For 12 point defects in crystals that contain silicon, the gap between filled and empty levels, maximum shift of a host atom and outward shift of the neighbours listed in the table are results of calculations carried out with VASP 6.6.1 at the PBEsol level.

```
crystal      crystal structure                                                                     defect  gap between filled and empty levels (eV)  max. shift of a host atom (Å)  mean outward shift of neighbours (Å)
Si2GeSn                    R3m                                        Si-on-Ge antisite, cell of 28 atoms                                      0.00                          0.044                                 -0.04
Mg2Si             antifluorite                                               Mg vacancy, cell of 23 atoms                                      0.00                          0.121                                  0.04
IrSi                     P2_13                                        Ir-on-Si antisite, cell of 32 atoms                                      0.00                          0.190                                  0.04
Si4Ge3Sn2C3               P3m1                          Sn-on-Ge antisite (site 2 of 3), cell of 36 atoms                                      0.00                          0.149                                  0.12
Si3Ge3Sn2                   Cm                       Ge vacancy (next to 2 Ge and 2 Si), cell of 31 atoms                                      0.00                          2.060                                 -0.58
Si7Sn                    P-43m                                        Si-on-Sn antisite, cell of 64 atoms                                      0.17                          0.166                                 -0.17
Si4SnC5                   P3m1                           Si-on-C antisite (site 4 of 5), cell of 40 atoms                                      0.27                          0.284                                  0.22
Si9Ge                      R3m                          Ge-on-Si antisite (site 7 of 9), cell of 40 atoms                                      0.42                          0.038                                  0.03
SiC                        R3m  Si-on-C antisite, +2% biaxial strain in the (111) plane, cell of 54 atoms                                      0.73                          0.270                                  0.25
SiGeSn2O8                 Cmmm                        O vacancy (next to 1 Ge and 2 Sn), cell of 23 atoms                                      1.54                          0.193                                 -0.11
SiGe2SnO8                 Cmmm                                        Sn-on-Ge antisite, cell of 24 atoms                                      2.01                          0.129                                  0.10
Si2GeSnO8                 Cmmm                  O vacancy (next to 1 Ge, 1 Si and 1 Sn), cell of 23 atoms                                      2.18                          0.359                                 -0.10
```

The Ge vacancy in Si3Ge3Sn2 has the smallest outward shift of the neighbours in the table, -0.58 Å, whereas that of the Si-on-C antisite in SiC, 0.25 Å, is the largest. Across the table, the outward shift of the neighbours and the maximum shift of a host atom appear largely unrelated. Averaged over the 3 crystals that contain carbon, the outward shift of the neighbours is 0.20 Å, while the other crystals average -0.09 Å.